Using MACE with MACE-MPA-0+D3(BJ), we computed the elastic constant C12, Poisson's ratio and elastic constant C33 of 8 crystals of three elements, and the table reports the results.

\begin{tabular}{lrrrr}
\hline
crystal & structure & C12 (GPa) & Poisson's ratio & C33 (GPa) \\
\hline
ZrSiSe & P4/nmm & 95 & 0.1943 & 186 \\
YSiTe3 & P-31m & 14 & 0.2182 & 25 \\
K2PtI4 & P4/mmm & 4 & 0.2364 & 15 \\
WMoSe4 & P-6m2 & 33 & 0.2443 & 80 \\
MoSeS & P6\_3mc & 52 & 0.2638 & 81 \\
Mg4Zn3O7 & R-3m & 105 & 0.2758 & 319 \\
ZnH2O2 & P-3m1 & 71 & 0.2891 & 134 \\
La2GeBr2 & R-3m & 21 & 0.3026 & 25 \\
\hline
\end{tabular}

Sorting the crystals by elastic constant C12 does not bring any clear order into their Poisson's ratios. The highest Poisson's ratio in the table belongs to La2GeBr2 (0.3026), and the lowest to ZrSiSe (0.1943).